## How crystals of space group R-3m compare in Debye temperature and mean nearest-neighbour distance

Here are 10 crystals of space group R-3m, each with its Debye temperature and mean nearest-neighbour distance. The numbers come from calculations with PBEsol, run in Quantum ESPRESSO.

```
crystal  elastic Debye temperature (K)  mean nearest-neighbour distance (Å)
AuIrSe2                          200.7                                 2.43
Ta2AlB6                          684.2                                 1.95
Mg3ZnO4                          748.5                                 2.11
KRhO2                            506.5                                 2.21
B6Sb                             851.9                                 1.81
Zr2AlB6                          933.6                                 2.00
YHf2B6                           745.5                                 2.06
BaHgO2                           158.4                                 2.14
AlAg                             318.3                                 2.77
ZrV2B6                          1019.6                                 1.95
```

The Debye temperature is highest for ZrV2B6 (1019.6 K) and lowest for BaHgO2 (158.4 K). The mean nearest-neighbour distance and the Debye temperature mostly pull in opposite directions. A larger mean nearest-neighbour distance usually comes with a lower Debye temperature. Compare Mg3ZnO4 with Ta2AlB6. The mean nearest-neighbour distance is 2.11 Å for Mg3ZnO4 and 1.95 Å for Ta2AlB6. The Debye temperature is 748.5 K for Mg3ZnO4 and 684.2 K for Ta2AlB6. So Mg3ZnO4 has the larger mean nearest-neighbour distance but the higher Debye temperature. Crystals that contain boron number 5 here. They have a mean Debye temperature of 847.0 K, while the others have one of 386.5 K.